Calculated values of the electron affinity, band gap and ionisation energy are reported for 10 films with (10-10) faces that contain oxygen. GPAW 26.7.0 was used throughout, with HSE06@PBE as the method. The structures used here were obtained from a preceding relaxation with PBE.

```
crystal          crystal structure                     film  electron affinity (eV)  band gap (eV)  ionisation energy (eV)
Zn3S2O(10-10)                    –   10 Å, O at the surface                    3.80          2.749                   6.548
Zn4S3O(10-10)                    –   13 Å, O at the surface                    3.71          2.723                   6.428
NaInO2(10-10)                 R-3m                    5.7 Å                    4.98          2.090                   7.068
ZnO(10-10)                wurtzite                   11.4 Å                    4.84          2.515                   7.350
MgZnO2(10-10)                 R-3m                    3.5 Å                    3.83          2.947                   6.780
MgZn3O4(10-10)                   –  11 Å, Mg at the surface                    3.82          2.823                   6.642
KAlMo2O8(10-10)              P-3m1                    4.9 Å                    5.45          1.986                   7.436
MgO(10-10)                wurtzite                    5.7 Å                    2.42          4.494                   6.918
SiO2(10-10)                 P3_121                   15.9 Å                    4.40          4.391                   8.793
Zn3CdO4(10-10)                   –  11 Å, Cd at the surface                    4.53          1.984                   6.518
```

A larger band gap is generally accompanied by a smaller electron affinity, although the trend is not strict. An exception is found for SiO2(10-10) and Zn4S3O(10-10). The band gap of SiO2(10-10) is larger (4.391 eV against 2.723 eV), yet its electron affinity is larger (4.40 eV against 3.71 eV). A mean electron affinity of 3.36 eV is obtained for the 3 crystals that contain magnesium, and one of 4.53 eV for the remaining crystals.